The lattice parameter c and volume per atom of crystals of space group Pmm2 that contain niobium

The table below lists the lattice parameter c and volume per atom of 10 crystals of space group Pmm2 that contain niobium, which I calculated with vdW-DF-cx in SIESTA 5.4.2.

| crystal | c (Å) | volume per atom (Å³) |
|---|---|---|
| TiNbN2 | 5.0502 | 10.228 |
| NbPtIrMo5 | 5.0005 | 15.559 |
| NbPtIrW5 | 5.0086 | 15.800 |
| Nb3Zn | 5.3128 | 16.900 |
| Ta5NbPtIr | 5.1183 | 16.923 |
| NbSiSnC | 7.3482 | 16.994 |
| NbVW2S8 | 5.5552 | 17.779 |
| NbWSeS3 | 5.6831 | 19.098 |
| NbWTeS3 | 5.7427 | 20.317 |
| La2ScNb | 5.8896 | 25.879 |

The volume per atom ranges from 10.228 Å³ for TiNbN2 up to 25.879 Å³ for La2ScNb. Where the volume per atom is larger, the lattice parameter c is mostly larger as well. Compare NbWSeS3 and NbSiSnC. The volume per atom is 19.098 Å³ for NbWSeS3 and 16.994 Å³ for NbSiSnC, the lattice parameter c 5.6831 Å and 7.3482 Å. Here the crystal with the larger volume per atom has the smaller lattice parameter c, contrary to the trend. A near match in volume per atom, 16.923 Å³ for Ta5NbPtIr and 16.994 Å³ for NbSiSnC, does not carry over to the lattice parameter c, which is 5.1183 Å and 7.3482 Å.